### Computed band gaps for crystals that contain gallium

Here are 14 crystals that contain gallium. We calculated their band gaps with LDA, using SIESTA. Structures first, then these numbers. The structures were relaxed with HSE06. The mean atomic mass is just the formula, worked out. No calculation needed.

\begin{tabular}{lrrr}
\hline
crystal & structure & mean atomic mass (u) & band gap (eV) \\
\hline
Li3AlGa2O6 & Cm & 23.60 & 1.1 \\
AlGaO3 & R3c & 28.94 & 4.0 \\
Sc3GaN4 & P-43m & 32.58 & 1.9 \\
ScGa3N4 & P-43m & 38.77 & 2.5 \\
ScGa2InO6 & Imm2 & 39.52 & 2.3 \\
GaN & zinc blende & 41.87 & 1.9 \\
Al2GaBiO6 & R3 & 42.87 & 2.5 \\
GaInO3 & P6\_3/mmc & 46.51 & 1.5 \\
AlGaAg2O4 & P-3m1 & 47.06 & 0.9 \\
GaAgO2 & R-3m & 52.40 & 0.7 \\
ZnGa2CdCu2S6 & P1 & 53.06 & 0.5 \\
MgGa2SiAs4 & I-42m & 61.44 & 0.6 \\
Ga6Cu2As3PTe4 & Fmm2 & 81.97 & 0.0 \\
GaAgTe2 & I-42d & 108.20 & 0.2 \\
\hline
\end{tabular}

The band gap and the mean atomic mass mostly pull in opposite directions. The crystals with the larger band gap tend to have the lower mean atomic mass. The trend isn't perfect. Compare Al2GaBiO6 with Li3AlGa2O6. Band gap: 2.5 eV and 1.1 eV. Mean atomic mass: 42.87 u and 23.60 u. So Al2GaBiO6 has the larger band gap, but its mean atomic mass is higher. Which crystal has the largest band gap? That's AlGaO3, at 4.0 eV. The smallest belongs to Ga6Cu2As3PTe4, at 0.0 eV. Mean band gap: 0.6 eV for the 3 crystals that contain silver, 1.7 eV for the others.